The following table gives the change in volume per atom and distance to the site's neighbours of 15 silicon-doped crystals, as calculated with PBEsol in GPAW 26.7.0.

```
crystal,crystal structure,defect,change in volume (%),mean distance to neighbours (Å)
Ge3N4,Fd-3m,"Si-doped, cell of 28 atoms",-1.45,1.815
Ga5InAs6,Pmm2,"Si-doped, cell of 24 atoms",0.42,2.417
Al5GaAs6,Pmm2,"Si-doped, cell of 24 atoms",0.06,2.428
CuBS2,I-42d,"Si-doped, cell of 32 atoms",2.57,2.161
Na3P,P6_3/mmc,"Si-doped, cell of 24 atoms",2.65,3.115
Al2B3P5,Cm,"Si-doped, cell of 30 atoms",2.62,2.258
In5As3P2,R3m,"Si-doped, cell of 30 atoms",0.04,2.561
Al5CuWMo,P4/mmm,"Si-doped, cell of 32 atoms",-0.28,2.751
Zn2PI,R3m,"Si-doped, cell of 28 atoms",0.81,2.352
TiAl4Cu,I4/mmm,"Si-doped, cell of 24 atoms",-1.36,2.633
Al2BAs3,P3m1,"Si-doped, cell of 36 atoms",2.34,2.531
V3Ge,Pm-3n,"Si-doped, cell of 32 atoms",-0.42,2.601
In2CuTe4,I-4,"Si-doped, cell of 35 atoms",-0.76,2.561
AlGaIn2As4,I-4,"Si-doped, cell of 32 atoms",0.41,2.408
GaInAs2,P-4m2,"Si-doped, cell of 32 atoms",0.29,2.423
```

Of the crystals in the table, Si-doped Na3P had the largest distance to the site's neighbours, at 3.115 Å, and Si-doped Ge3N4 the smallest, at 1.815 Å. Ordering the crystals by distance to the site's neighbours did not bring their change in volume per atom into any evident pattern.